Below are the band gap and density of 9 crystals of space group C2/m, all computed with rev-vdW-DF2 using Quantum ESPRESSO.

| crystal | band gap (eV) | density (g/cm³) |
|---|---|---|
| CoAuBi4 | 0.00 | 12.14 |
| CoAuAs4 | 0.00 | 8.36 |
| Hf3Te2Se2S2 | 0.00 | 6.96 |
| ZrHf3Se8 | 0.35 | 6.92 |
| Se | 0.00 | 5.79 |
| GaTe | 0.64 | 5.39 |
| CuBr2 | 0.00 | 5.01 |
| ZrSn3S8 | 0.32 | 4.22 |
| ScB3N4 | 0.00 | 3.17 |

There is no clear link between density and band gap here. Compare Hf3Te2Se2S2 and ZrHf3Se8: nearly equal density (6.96 g/cm³, 6.92 g/cm³), clearly different band gap (0.00 eV, 0.35 eV).